**Net spin moment per atom, volume per atom, formation energy and density of crystals of space group Fmm2**

The table below gives the net spin moment per atom, volume per atom, formation energy and density of 10 crystals of space group Fmm2. I calculated all values with PBE in the unnamed code.

<table>
<tr><th>crystal</th><th>net moment per atom (μB)</th><th>volume per atom (Å³)</th><th>formation energy (eV/atom)</th><th>density (g/cm³)</th></tr>
<tr><td>FeCo3B2</td><td>0.910</td><td>8.819</td><td>−0.2629</td><td>7.98</td></tr>
<tr><td>V4Co2Ni2SiGe3</td><td>0.149</td><td>14.040</td><td>−0.3346</td><td>6.75</td></tr>
<tr><td>MnFeNi</td><td>0.000</td><td>11.050</td><td>0.0176</td><td>8.49</td></tr>
<tr><td>Fe2Pd3Pt3</td><td>0.989</td><td>14.777</td><td>−0.1505</td><td>14.27</td></tr>
<tr><td>V4Co2Ni2Si3Ge</td><td>0.136</td><td>13.661</td><td>−0.4036</td><td>6.04</td></tr>
<tr><td>CoNiCu</td><td>0.740</td><td>11.370</td><td>0.1271</td><td>8.82</td></tr>
<tr><td>Mn2Fe2Ni</td><td>1.409</td><td>11.266</td><td>0.0679</td><td>8.26</td></tr>
<tr><td>Co3Ni2CuRh2</td><td>1.044</td><td>12.056</td><td>0.0786</td><td>9.70</td></tr>
<tr><td>CoNi2Cu3Rh2</td><td>0.472</td><td>12.263</td><td>0.0885</td><td>9.69</td></tr>
<tr><td>Cr2Fe2Ni</td><td>0.905</td><td>11.360</td><td>0.0402</td><td>8.02</td></tr>
</table>

Fe2Pd3Pt3 has the largest volume per atom in the table, at 14.777 Å³, while FeCo3B2 has the smallest, at 8.819 Å³. I find no clear connection between the volume per atom and the formation energy of these crystals.